## Results for crystals with the zinc-blende structure: minimum direct gaps

Using VASP, HSE06 calculations were carried out for 15 crystals with the zinc-blende structure. The table holds their calculated minimum direct gaps. The calculations used structures relaxed beforehand with LDA. No calculation was needed for the mean atomic mass, which followed from the formula.

| crystal | mean atomic mass (u) | minimum direct gap (eV) |
|---|---|---|
| SiC | 20 | 5.78 |
| ZnSe | 72 | 2.70 |
| SiGe | 50 | 2.80 |
| AlP | 29 | 4.39 |
| MgO | 20 | 5.43 |
| AlSb | 74 | 2.60 |
| GaP | 50 | 3.15 |
| BP | 21 | 4.41 |
| ZnTe | 96 | 2.50 |
| InAs | 95 | 0.66 |
| ZnO | 41 | 2.45 |
| InP | 73 | 1.68 |
| GaAs | 72 | 1.62 |
| CdTe | 120 | 1.66 |
| GaN | 42 | 3.23 |

The minimum direct gap mostly fell as the mean atomic mass rose across the table. Against this, ZnTe had a higher mean atomic mass than GaAs (96 u and 72 u), while its minimum direct gap was larger (2.50 eV and 1.62 eV).

The largest minimum direct gap in the table belonged to SiC (5.78 eV), the smallest to InAs (0.66 eV). Down one group of the periodic table, the minimum direct gap fell steadily: GaN 3.23 eV, GaP 3.15 eV, GaAs 1.62 eV.